**Silicon vacancies: maximum shift of a host atom, defect formation energy and outward shift of the neighbours**

Here are 7 silicon vacancies together with their maximum shift of a host atom, defect formation energy and outward shift of the neighbours. These values are calculated, not measured: the method is PET-OMat-S, and the program is UPET.

```
crystal     crystal structure                                                     defect  max. shift of a host atom (Å)  defect formation energy (eV)  mean outward shift of neighbours (Å)
ZrTi3Si3Ge                 Pm                 Si vacancy (site 2 of 3), cell of 31 atoms                          0.139                           2.1                                 -0.02
Si6Ge5C                  P3m1                 Si vacancy (site 3 of 6), cell of 35 atoms                          0.303                           2.1                                 -0.30
TaSiC2                    R3m                               Si vacancy, cell of 27 atoms                          0.417                           3.3                                  0.38
BaSi2                  P4_332                               Si vacancy, cell of 23 atoms                          0.535                           0.4                                  0.10
TiWSi2                   Pmm2  Si vacancy (next to 6 Si, 2 Ti and 4 W), cell of 31 atoms                          0.128                           2.4                                 -0.05
HfSi                     Pnma                               Si vacancy, cell of 31 atoms                          0.094                           0.5                                 -0.02
Si5Sn3                   Cmm2                 Si vacancy (site 3 of 3), cell of 31 atoms                          0.462                           1.5                                 -0.26
```

There is no obvious tendency linking maximum shift of a host atom and defect formation energy among these crystals. The defect formation energy ranges from 0.4 eV for the Si vacancy in BaSi2 up to 3.3 eV for the Si vacancy in TaSiC2.

All defects here are neutral. Their energies refer to atoms exchanged with the pure elements.